# Data on refractive indices at 589 nm with excitons for crystals of four elements

Using VASP 6.6.1 with HSE06+BSE, we calculated the refractive indices at 589 nm with excitons of 10 crystals of four elements, and the results are collected in the table. Prior to these calculations, HSE06 was used to relax the structures. The mean atomic mass needs no calculation beyond the formula itself.

| crystal | refractive index at 589 nm, with excitons | mean atomic mass (u) |
|---|---|---|
| CaHf2PbO6 (Imm2) | 2.427 | 70 |
| LuAl2BiO6 (P4/mmm) | 2.514 | 53 |
| LiAgB2S4 (I-4) | 2.664 | 33 |
| Ba2ZrSnO6 (Fm-3m) | 2.156 | 58 |
| BaSrZn2O4 (Amm2) | 2.092 | 52 |
| Sc2GeSnO7 (Cm) | 1.986 | 36 |
| Ba2TaAsO6 (Fm-3m) | 2.595 | 63 |
| BaNbNO2 (P4mm) | 2.391 | 55 |
| Ca2ScTaO6 (Fm-3m) | 2.215 | 40 |
| Ba3Zr2HfO9 (P-3m1) | 2.209 | 61 |

Values of refractive index at 589 nm with excitons range from 1.986 for Sc2GeSnO7 up to 2.664 for LiAgB2S4. Here, refractive index at 589 nm with excitons and mean atomic mass show no consistent connection. Ca2ScTaO6 and Ba3Zr2HfO9 have nearly the same refractive index at 589 nm with excitons (2.215 and 2.209) but clearly different mean atomic mass: 40 u against 61 u.